## Crystals of the CsCl type and their computed maximum zone-centre phonon frequency without LO shift, longitudinal speed of sound and lattice parameter a

We calculated maximum zone-centre phonon frequency without LO shift, longitudinal speed of sound and lattice parameter a for 18 crystals of the CsCl type. The method was PET-OMat-S, and the program was UPET 0.3.1.

| crystal | max. phonon at Γ, no LO shift (cm⁻¹) | longitudinal speed of sound (km/s) | a (Å) |
|---|---|---|---|
| YRh | 136.1 | 4.57 | 3.4320 |
| TiFe | 234.6 | 6.79 | 2.9537 |
| ZrCu | 156.1 | 4.44 | 3.2647 |
| InPt | 117.0 | 3.45 | 3.3187 |
| MnAu | 157.9 | 3.35 | 3.2118 |
| TaCu | 155.3 | 4.03 | 3.1145 |
| BePd | 361.2 | 5.45 | 2.8262 |
| LiMg | 318.6 | 5.93 | 3.4228 |
| VFe | 203.5 | 6.13 | 2.8776 |
| TiCu | 204.6 | 5.21 | 3.0759 |
| VRu | 95.0 | 5.85 | 3.0057 |
| InRu | 188.9 | 4.80 | 3.2350 |
| YMg | 219.7 | 4.49 | 3.7974 |
| MnRu | 221.4 | 6.14 | 2.9933 |
| AlNi | 293.4 | 6.57 | 2.8858 |
| VMn | 245.8 | 7.11 | 2.8727 |
| CaHg | 122.5 | 2.84 | 3.8017 |
| AlRh | 272.4 | 6.26 | 3.0005 |

On the whole, the lattice parameter a drops as the longitudinal speed of sound rises. The tendency does not hold for YRh and MnAu. YRh has a higher longitudinal speed of sound (4.57 km/s vs. 3.35 km/s). Its lattice parameter a is nonetheless larger (3.4320 Å vs. 3.2118 Å).

LiMg and TaCu form one more exception. LiMg has the higher longitudinal speed of sound of the two, 5.93 km/s against 4.03 km/s. Its lattice parameter a is larger all the same, 3.4228 Å against 3.1145 Å. The highest longitudinal speed of sound belongs to VMn. The lowest belongs to CaHg.